Crystals of three elements: volume per atom, bulk modulus and minimum optical phonon frequency

For 8 crystals of three elements, the table gives the volume per atom, bulk modulus and minimum optical phonon frequency as calculated with PBE+D3(BJ) using VASP 6.6.1.

| crystal | volume per atom (Å³) | bulk modulus (GPa) | min. optical phonon at Γ (cm⁻¹) |
|---|---|---|---|
| GaInAs2 (P-4m2) | 25.7 | 59.6 | 54.93 |
| NiSbTe4 (P2/m) | 25.9 | 58.2 | 67.37 |
| ZrHf2S6 (C2/m) | 21.6 | 40.0 | 55.74 |
| BiSbS3 (R3m) | 24.5 | 38.1 | 49.44 |
| Au2WS4 (P-42m) | 24.0 | 29.9 | 36.11 |
| Cd2AsI (P3m1) | 33.2 | 27.5 | 27.92 |
| Mg2Br3Cl (P2/m) | 25.4 | 19.6 | 50.53 |
| HgICl (P-4m2) | 34.0 | 15.9 | 10.95 |

The minimum optical phonon frequency ranges from 10.95 cm⁻¹ for HgICl to 67.37 cm⁻¹ for NiSbTe4. Where the minimum optical phonon frequency is higher, the bulk modulus is usually higher as well. Mg2Br3Cl runs against this: its minimum optical phonon frequency is higher than that of Au2WS4 (50.53 cm⁻¹ against 36.11 cm⁻¹), yet its bulk modulus is lower (19.6 GPa against 29.9 GPa). The minimum optical phonon frequency hardly separates GaInAs2 from ZrHf2S6 (54.93 cm⁻¹ against 55.74 cm⁻¹), while the bulk modulus does (59.6 GPa against 40.0 GPa).